For this comparison I took 11 crystals of four elements and calculated their minimum direct gaps with evGW0@PBEsol, using VASP. Before these calculations, I had relaxed the crystal structures with HSE06. I include the mean atomic mass for reference. It depends only on the formula.

| crystal | mean atomic mass (u) | minimum direct gap (eV) |
|---|---|---|
| LaAlAu2O4 (C2/m) | 78 | 2.545 |
| HfGeN2O (Cc) | 59 | 5.030 |
| Li8ZrSnO8 (Amm2) | 22 | 5.903 |
| Ba2TaBiO6 (C2/m) | 76 | 3.677 |
| La2CdSiO6 (R-3) | 51 | 6.367 |
| Li8SnPbO8 (Amm2) | 28 | 4.146 |
| La2MgSiO6 (R-3) | 43 | 6.629 |
| La2MgGeO6 (R-3) | 47 | 7.950 |
| Ba2NbGaO6 (P4/mmm) | 53 | 3.080 |
| LaInAu2O4 (C2/m) | 89 | 2.752 |
| Li8SiSnO8 (Amm2) | 18 | 6.458 |

Of all the crystals in the table, La2MgGeO6 has the largest minimum direct gap, 7.950 eV. The smallest minimum direct gap, 2.545 eV, belongs to LaAlAu2O4. Crystals with a larger minimum direct gap mostly turn out to have a lower mean atomic mass. The rule does not hold for La2CdSiO6 compared with Li8SnPbO8. Its minimum direct gap is larger (6.367 eV versus 4.146 eV), but its mean atomic mass is higher (51 u versus 28 u). On average, the minimum direct gap is 6.485 eV for the 3 crystals that contain silicon and 4.385 eV for the rest.